Calculated band gaps of crystals of four elements

Below are the band gaps of 13 crystals of four elements. These were computed, not measured. We used PBE as run in ABINIT. A prior relaxation with PBEsol supplied the crystal structures. We did not calculate the mean atomic mass. We read it off the chemical formula.

```
crystal              mean atomic mass (u)  band gap (eV)
BaSrSi2N4 (Cmc2_1)                   42.1          2.894
ScInCdO4 (R3m)                       48.0          1.346
HfTiNb2Si8 (Amm2)                    53.1          0.000
CaCdAsH (P4/mmm)                     57.1          0.000
AlGaSbN (P3m1)                       58.1          0.000
BaSrHf2O6 (P4/mmm)                   67.8          3.753
GaIn2AsP2 (I-4m2)                    72.7          0.451
ZnCd4Se3S2 (Cm)                      81.6          0.802
BeCdTeSe (P3m1)                      82.0          0.484
Rb4TiPtBr12 (P-3m1)                  85.8          1.300
AlIn3SbAs3 (P3m1)                    89.7          0.000
SrYPt4C4 (F222)                     100.5          0.000
Cs2HgTeS (Pmc2_1)                   125.2          1.766
```

No clear pattern connected band gap with mean atomic mass among these crystals. A calculation of this kind says nothing on whether a crystal can be made. Some of these are known only on paper.